**Computed defect formation energy, density of states near the Fermi level and maximum shift of a host atom for point defects in crystals that contain germanium**

Calculations with PBEsol in GPAW supply the defect formation energy, density of states near the Fermi level and maximum shift of a host atom of 11 point defects in crystals that contain germanium, which the following table sets side by side.

```
crystal   crystal structure                                                               defect  defect formation energy (eV)  DOS within 0.4 eV of the Fermi level (states/eV per atom)  max. shift of a host atom (Å)
Si2GeC                 P3m1  C vacancy, +2% biaxial strain in the (0001) plane, cell of 35 atoms                         −1.01                                                      0.181                          1.452
MoSiGe                 I4mm                                         Si vacancy, cell of 26 atoms                          2.63                                                      0.402                          0.190
Ge2PbC3                P3m1                            C vacancy (site 2 of 3), cell of 23 atoms                         −2.46                                                      0.209                          0.164
GeSn2C                  R3m                                  Sn-on-Ge antisite, cell of 28 atoms                          0.66                                                      0.233                          0.146
SnGeSiC                P3m1                                  Ge-on-Sn antisite, cell of 36 atoms                          0.27                                                      0.105                          0.137
GeSn               wurtzite                                  Sn-on-Ge antisite, cell of 36 atoms                          0.02                                                      0.087                          0.131
Ge5Sn3                P-43m          Sn-on-Ge antisite (next to 1 Ge and 3 Sn), cell of 32 atoms                          0.02                                                      0.070                          0.127
Ge7Sn                  Amm2                    Sn-on-Ge antisite (site 5 of 5), cell of 32 atoms                          0.02                                                      0.064                          0.126
Ge5C                   P3m1                                    He interstitial, cell of 25 atoms                          0.81                                                      0.121                          0.064
SiGe4Sn                P3m1                                  Ge-on-Si antisite, cell of 24 atoms                         −0.13                                                      0.085                          0.041
Si2Ge3Sn               P3m1          Si-on-Ge antisite (next to 1 Si and 3 Sn), cell of 24 atoms                          0.06                                                      0.083                          0.038
```

Where the maximum shift of a host atom is larger, the density of states near the Fermi level tends to be higher too. The trend does not hold for the C vacancy in Si2GeC and the Sn-on-Ge antisite in GeSn2C. The maximum shift of a host atom of the C vacancy in Si2GeC (1.452 Å) exceeds that of the Sn-on-Ge antisite in GeSn2C (0.146 Å), while the density of states near the Fermi level of the C vacancy in Si2GeC (0.181 states/eV per atom) is lower than the 0.233 states/eV per atom of the Sn-on-Ge antisite in GeSn2C. All defects here carry no charge, and their energies assume that atoms are exchanged with the pure elements.